### Crystals of space group C2/c, with calculated minimum optical phonon frequency, volume per atom and minimum direct gap

Listed below are 6 crystals of space group C2/c with their minimum optical phonon frequency, volume per atom and minimum direct gap, as calculated with rVV10 in the unnamed plane-wave code.

```
crystal   min. optical phonon at Γ (cm⁻¹)  volume per atom (Å³)  minimum direct gap (eV)
N                                   49.91                 19.89                      7.2
SnF4                               107.45                 11.98                      2.8
HgH3CSO3                            28.95                 12.66                      2.7
ZnMoO4                              63.82                 12.32                      2.6
H4C4NO                              65.98                  9.04                      2.5
H8C14N                              31.59                  9.99                      1.5
```

The crystals with the larger volume per atom generally also had the larger minimum direct gap. The tendency did not hold for HgH3CSO3 and SnF4. With a larger volume per atom (12.66 Å³ against 11.98 Å³), HgH3CSO3 nevertheless had the smaller minimum direct gap of the two (2.7 eV against 2.8 eV). N showed the largest minimum direct gap in the table (7.2 eV), while the smallest minimum direct gap, 1.5 eV, was found for H8C14N.